## Crystals of space group I4/mmm that contain antimony: lattice parameter a and density

The lattice parameter a and density of 12 crystals of space group I4/mmm that contain antimony were calculated with PBE in Quantum ESPRESSO 7.5 and are gathered in the table that follows. Mean atomic masses are listed for reference. They follow from the formulas rather than from the calculations.

| crystal | a (Å) | mean atomic mass (u) | density (g/cm³) |
|---|---|---|---|
| Na2Ti2Sb2O | 4.15 | 57.32 | 4.59 |
| Ca4Sb2O | 4.70 | 59.98 | 3.86 |
| Ba2CuSb2O6 | 3.72 | 61.61 | 6.12 |
| Sr2Ti2Sb2OF2 | 4.11 | 63.17 | 5.25 |
| Ni9Sn2Sb | 3.79 | 73.95 | 9.43 |
| Y4Sb2O | 4.50 | 87.88 | 5.96 |
| BaMnSb2 | 4.48 | 108.95 | 5.85 |
| Ba4Sb2O | 5.28 | 115.55 | 5.23 |
| BaCdSb2 | 4.60 | 123.31 | 6.26 |
| BaMnBiSb | 4.57 | 130.75 | 6.86 |
| Lu4Sb2O | 4.34 | 137.06 | 10.04 |
| Bi4Sb | 3.94 | 191.54 | 10.33 |

There is a broad tendency for the mean atomic mass to follow the density, so that a higher density mostly comes with a higher mean atomic mass. Among the crystals that break the pattern are Ba2CuSb2O6 and Ba4Sb2O, where a higher density for Ba2CuSb2O6 (6.12 g/cm³ against 5.23 g/cm³) goes with a lower mean atomic mass (61.61 u against 115.55 u). The lower density of Ba4Sb2O follows from its atoms taking up more room than those of Ba2CuSb2O6, 36.7 Å³ against 16.7 Å³ per atom, which outweighs their greater mass. Taking only the 7 crystals that contain oxygen, the density averages 5.86 g/cm³, whereas the others average 7.75 g/cm³.